## The electron affinity, band gap and ionisation energy of films with (0001) faces

For 7 films with (0001) faces, the table gives the electron affinity, band gap and ionisation energy as PBE+D3(BJ) calculations in GPAW yield them. We take the geometries from an earlier relaxation with PBE.

```
crystal,crystal structure,film,electron affinity (eV),band gap (eV),ionisation energy (eV)
SiO2(0001),P3_221,11.0 Å,4.3,3.82,8.1
Si2SO3(0001),–,"7 Å, S at the surface",3.9,2.94,6.8
Ga2O3(0001),R-3c,6.8 Å,4.2,2.89,7.1
Si2SeO3(0001),–,"7 Å, Se at the surface",3.6,2.48,6.1
GaInO3(0001),R-3,19.1 Å,4.7,1.53,6.2
Sn(0001),P6_3/mmc,"3.8 Å, H-capped",4.3,0.52,4.9
Te(0001),P3_121,11.9 Å,5.3,0.00,5.3
```

Of all entries, SiO2(0001) shows the largest band gap (3.82 eV), while Te(0001) shows the smallest (0.00 eV). The ionisation energy and the band gap mostly rise together in this table. One exception involves Ga2O3(0001) and Si2SO3(0001). Although Ga2O3(0001) has the higher ionisation energy, with 7.1 eV against 6.8 eV, its band gap of 2.89 eV is smaller than that of Si2SO3(0001), 2.94 eV. Of the crystals in the table, 3 contain silicon. Their mean band gap is 3.08 eV, against 1.24 eV for the remainder.